**Calculated density, volume per atom and formation energy of crystals that contain antimony**

For 13 crystals that contain antimony we calculated the density, volume per atom and formation energy with PBE in GPAW, and the results are in the table below. The mean atomic mass is simply derived from the formula, so it does not depend on the calculations. Whether all of these crystals can be made is not something these calculations show, and a few of them exist only on paper.

| crystal | structure | density (g/cm³) | mean atomic mass (u) | volume per atom (Å³) | formation energy (eV/atom) |
|---|---|---|---|---|---|
| InSb | rock salt | 6.8 | 118.3 | 28.729 | 0.018 |
| Sn4Sb3As | Pm-3m | 6.7 | 114.4 | 28.340 | 0.019 |
| In4Sb2AsP | P3m1 | 5.3 | 101.1 | 31.851 | -0.143 |
| TaSbSe5 | I4mm | 3.5 | 99.7 | 47.025 | 0.015 |
| Cd2SbCl | P3m1 | 4.7 | 95.5 | 34.030 | -0.345 |
| Ga2InSb2P | I-4m2 | 5.1 | 88.1 | 28.729 | -0.151 |
| Ga8Sb3As5 | Cm | 5.1 | 81.1 | 26.190 | -0.256 |
| Mg2CdSb2 | P-3m1 | 4.9 | 80.9 | 27.303 | -0.203 |
| AlIn3SbAsP2 | Ima2 | 4.7 | 78.8 | 27.852 | -0.250 |
| AlGa2SbAs2 | P1 | 4.7 | 73.0 | 25.775 | -0.299 |
| Ba3CdSb2O9 | P-3m1 | 6.8 | 60.8 | 14.942 | -2.001 |
| Al5Sb2As2P | C2 | 3.7 | 55.9 | 25.353 | -0.368 |
| Mg14AlSb | P-6m2 | 2.3 | 30.6 | 22.405 | -0.024 |

There is a rough trend that the volume per atom is larger where the mean atomic mass is higher. InSb and TaSbSe5 go the other way. Although the mean atomic mass of InSb (118.3 u) is higher than that of TaSbSe5 (99.7 u), the volume per atom of InSb (28.729 Å³) is smaller than that of TaSbSe5 (47.025 Å³). Sn4Sb3As and Cd2SbCl also go against the trend: the mean atomic mass of Sn4Sb3As is higher (114.4 u against 95.5 u), yet its volume per atom is smaller (28.340 Å³ against 34.030 Å³).